**Table of elastic constant C11, Debye temperature and volume per atom for crystals with the cubic Laves structure**

Below are 16 crystals with the cubic Laves structure. For each, the table gives elastic constant C11, Debye temperature and volume per atom as calculated with r2SCAN in the unnamed plane-wave code.

```
crystal	C11 (GPa)	elastic Debye temperature (K)	volume per atom (Å³)
BaAl2	86	313.6	25.674
MgAg2	103	245.8	19.284
SrAl2	104	402.0	23.521
NaCu2	112	346.2	15.175
CaAl2	122	518.1	21.213
LaAl2	147	375.5	22.412
LaRh2	188	274.9	18.661
ZrZn2	192	366.1	16.475
ThCo2	195	233.6	15.375
HfZn2	213	332.0	16.086
NaPt2	214	307.9	17.629
ThOs2	261	157.9	18.977
ThPt2	263	250.9	19.776
TaNb2	282	295.6	18.499
NbZn2	295	459.4	14.722
V2W	391	413.2	14.059
```

In this table, Debye temperature and volume per atom show no clear relation. CaAl2 has the highest Debye temperature in the table, 518.1 K. ThOs2 has the lowest Debye temperature, 157.9 K.